For 8 crystals that contain bromine, the density, maximum atomic spin moment, band gap and mean nearest-neighbour distance were computed with r2SCAN+rVV10 using VASP, and the results are given in the table.

| crystal | density (g/cm³) | max. spin moment of an atom (μB) | band gap (eV) | mean nearest-neighbour distance (Å) |
|---|---|---|---|---|
| Cr2SBr2O (Pmm2) | 4.271 | 3.1 | 0.84 | 2.284 |
| CrCoS2Br2 (P2_1/m) | 4.441 | 3.0 | 0.43 | 2.339 |
| CrSBr (Pmmn) | 4.097 | 3.1 | 0.81 | 2.428 |
| CrBr3 (R-3) | 4.575 | 3.0 | 1.94 | 2.503 |
| NiBr2 (R-3m) | 5.170 | 1.5 | 1.59 | 2.537 |
| CoBr2 (CdI2 type) | 4.971 | 2.6 | 1.43 | 2.579 |
| MoBr3 (P6_3/mcm) | 4.907 | 2.0 | 0.00 | 2.587 |
| FeBr2 (CdI2 type) | 4.875 | 3.6 | 0.00 | 2.604 |

As a rule, though with some exceptions, the density is lower for crystals whose maximum atomic spin moment is larger. The tendency does not hold for FeBr2 and CrCoS2Br2: FeBr2 has the larger maximum atomic spin moment of the two, 3.6 μB against 3.0 μB, but its density, 4.875 g/cm³, is higher than that of CrCoS2Br2, 4.441 g/cm³. Taken as a group, the 4 crystals that contain chromium average 3.0 μB in maximum atomic spin moment. The others average 2.4 μB. The largest maximum atomic spin moment belongs to FeBr2 (3.6 μB), the smallest to NiBr2 (1.5 μB).